Calculated with PBEsol in VASP 6.6.1, the formation energy and volume per atom of 14 crystals of space group P3m1 are collected in the table below. Unlike the other columns, the mean atomic mass is taken from the formula rather than calculated.

| crystal | mean atomic mass (u) | formation energy (eV/atom) | volume per atom (Å³) |
|---|---|---|---|
| GaSb2As3 | 89.67 | 0.0914 | 28.917 |
| AlSb3AsN3 | 63.65 | 0.0872 | 17.674 |
| Cu6TeSe3S2 | 67.49 | −0.1023 | 18.825 |
| Co5Ni2Si2Ge2 | 55.77 | −0.3574 | 11.330 |
| Zn2HgTeS2 | 87.18 | −0.4124 | 23.842 |
| Cd5HgTeSe5 | 107.09 | −0.4572 | 29.347 |
| Sr4AlGa3Si4H4 | 43.94 | −0.4678 | 18.169 |
| Zn5PbS6 | 60.54 | −0.6938 | 21.117 |
| ZrHfNbSe6 | 92.94 | −0.7879 | 21.933 |
| GaCuO2 | 41.32 | −1.0972 | 11.890 |
| HfV2WN4 | 65.03 | −1.1321 | 9.624 |
| YSc2Al3N6 | 28.65 | −1.5592 | 10.254 |
| Zr3HfNb2N6 | 60.17 | −1.7185 | 11.271 |
| LaYAl2O6 | 37.78 | −2.8840 | 11.752 |

As a general tendency, a larger volume per atom goes with a higher mean atomic mass in this table. Compare Sr4AlGa3Si4H4 with HfV2WN4. The volume per atom of Sr4AlGa3Si4H4 is larger (18.169 Å³ against 9.624 Å³), yet its mean atomic mass (43.94 u) is lower than that of HfV2WN4 (65.03 u). Volume per atom ranges from 9.624 Å³ for HfV2WN4 up to 29.347 Å³ for Cd5HgTeSe5.